Here we look at 11 point defects in crystals that contain boron. Their defect formation energy and outward shift of the neighbours, given in the table, come from calculations with PBEsol carried out in Quantum ESPRESSO 7.5.

| crystal | crystal structure | defect | defect formation energy (eV) | mean outward shift of neighbours (Å) |
|---|---|---|---|---|
| NbBO4 | I4_1/amd | B vacancy, cell of 35 atoms | 11.16 | 0.071 |
| LiBO2 | P2_1/c | O vacancy (3-fold site), cell of 31 atoms | 6.07 | −0.297 |
| HfB2 | P6/mmm | Hf vacancy, cell of 23 atoms | 5.81 | −0.006 |
| B5SbAs4 | R3m | As vacancy (site 2 of 4), cell of 29 atoms | 5.77 | 0.147 |
| CaB6 | Pm-3m | B vacancy, cell of 55 atoms | 4.44 | 0.005 |
| B3PN2 | Cm | N vacancy (site 3 of 4), cell of 35 atoms | 2.98 | −0.348 |
| AlBAsN | Cm | Al-on-As antisite, −1.5% biaxial strain in the (10-10) plane, cell of 36 atoms | 2.47 | 0.080 |
| B2PN | P3m1 | B vacancy (3-fold site), cell of 35 atoms | 0.28 | 0.367 |
| LaYB4C4 | P4/m | La-on-Y antisite, cell of 40 atoms | 0.12 | 0.039 |
| GaBP2 | P3m1 | B-on-Ga antisite (site 1 of 2), cell of 32 atoms | −0.15 | −0.236 |
| AlBN2 | P3m1 | B-on-Al antisite (site 2 of 2), −2% biaxial strain in the (0001) plane, cell of 32 atoms | −0.30 | −0.186 |

The defect formation energy ranges from −0.30 eV for the B-on-Al antisite in AlBN2 up to 11.16 eV for the B vacancy in NbBO4. The outward shift of the neighbours does not follow the defect formation energy in any obvious way here. If we split the table, the 3 crystals that contain phosphorus come to a mean defect formation energy of 1.04 eV, and the remaining ones to 4.44 eV.